Shear modulus, minimum optical phonon frequency and bulk modulus for a set of crystals of three elements

The shear modulus, minimum optical phonon frequency and bulk modulus given here for 12 crystals of three elements came from PBE calculations run in CP2K.

<table>
<tr><th>crystal</th><th>structure</th><th>shear modulus (GPa)</th><th>min. optical phonon at Γ (cm⁻¹)</th><th>bulk modulus (GPa)</th></tr>
<tr><td>HfMoN2</td><td>P-6m2</td><td>181</td><td>147.97</td><td>286.9</td></tr>
<tr><td>Co3IrSi4</td><td>R3</td><td>97</td><td>147.04</td><td>223.2</td></tr>
<tr><td>TiNbRu2</td><td>P4/mmm</td><td>83</td><td>132.89</td><td>225.2</td></tr>
<tr><td>SrLi2Si2</td><td>I4/mmm</td><td>31</td><td>130.22</td><td>36.8</td></tr>
<tr><td>ScInN2</td><td>P3m1</td><td>48</td><td>120.10</td><td>129.7</td></tr>
<tr><td>Pd2SiGe</td><td>P2_1/m</td><td>50</td><td>90.16</td><td>129.2</td></tr>
<tr><td>ScIrSi3</td><td>I4mm</td><td>39</td><td>87.55</td><td>130.2</td></tr>
<tr><td>ZnCdO2</td><td>P3m1</td><td>25</td><td>67.21</td><td>102.0</td></tr>
<tr><td>SrIn2Si2</td><td>I4/mmm</td><td>12</td><td>63.84</td><td>47.2</td></tr>
<tr><td>Y6SnPb</td><td>P4/mmm</td><td>23</td><td>63.81</td><td>49.8</td></tr>
<tr><td>ZrWTe8</td><td>P422</td><td>19</td><td>54.76</td><td>31.5</td></tr>
<tr><td>SiCO4</td><td>F-43m</td><td>67</td><td>-218.04</td><td>173.8</td></tr>
</table>

- The bulk modulus was highest for HfMoN2 and lowest for ZrWTe8, with values of 286.9 GPa and 31.5 GPa.
- In most pairs of crystals, the one with the higher shear modulus also had the higher bulk modulus.
- Not every pair followed it. SrLi2Si2 had a higher shear modulus than Y6SnPb (31 GPa against 23 GPa), but a bulk modulus of 36.8 GPa, which was lower than the 49.8 GPa of Y6SnPb.

A negative frequency in the phonon table stood for an imaginary one, which meant that the structure was not stable in this form.